The table below gives the minimum optical phonon frequency, formation energy and transverse speed of sound for 16 crystals of space group I-4m2, all of them calculated with PBEsol in Quantum ESPRESSO.

```
crystal     min. optical phonon at Γ (cm⁻¹)  formation energy (eV/atom)  transverse speed of sound (km/s)
AlB2AsP2                                144                       −0.18                              5.08
TiSiO4                                  247                       −2.91                              4.95
InB2PN2                                 159                       −0.08                              4.83
AlGa2N3                                 172                       −0.89                              4.58
Al2GaP2N                                103                       −0.60                              4.15
AlGa2PN2                                116                       −0.64                              4.09
Al2BAs2P                                103                       −0.19                              3.87
Al2GaAs2N                                71                       −0.45                              3.28
Al2InAsP2                                78                       −0.40                              3.23
GaIn2P3                                  62                       −0.25                              2.84
AlIn4P5                                  54                       −0.27                              2.80
MgZn2SeS2                                70                       −0.96                              2.57
Al2GaBiAs2                               48                       −0.16                              2.50
AlIn2SbP2                                42                       −0.21                              2.49
MgZn2Se3                                 60                       −0.83                              2.19
CdHg4Te5                                 19                       −0.17                              1.36
```

The calculated transverse speed of sound is lowest for CdHg4Te5, with 1.36 km/s, and highest for AlB2AsP2, with 5.08 km/s. On the whole, the minimum optical phonon frequency rises with the transverse speed of sound: where the transverse speed of sound is higher, the minimum optical phonon frequency is mostly higher too. The trend breaks down for AlB2AsP2 relative to AlGa2N3. Its transverse speed of sound is higher, at 5.08 km/s against 4.58 km/s, but its minimum optical phonon frequency is lower, at 144 cm⁻¹ against 172 cm⁻¹. I also find the opposite behaviour for Al2GaBiAs2 and MgZn2Se3, where the higher transverse speed of sound belongs to Al2GaBiAs2 (2.50 km/s, compared with 2.19 km/s for MgZn2Se3) but the minimum optical phonon frequency of Al2GaBiAs2, 48 cm⁻¹, is lower than the 60 cm⁻¹ obtained for MgZn2Se3. I find a mean transverse speed of sound of 4.59 km/s for the 3 crystals that contain boron, and of 3.16 km/s for the rest.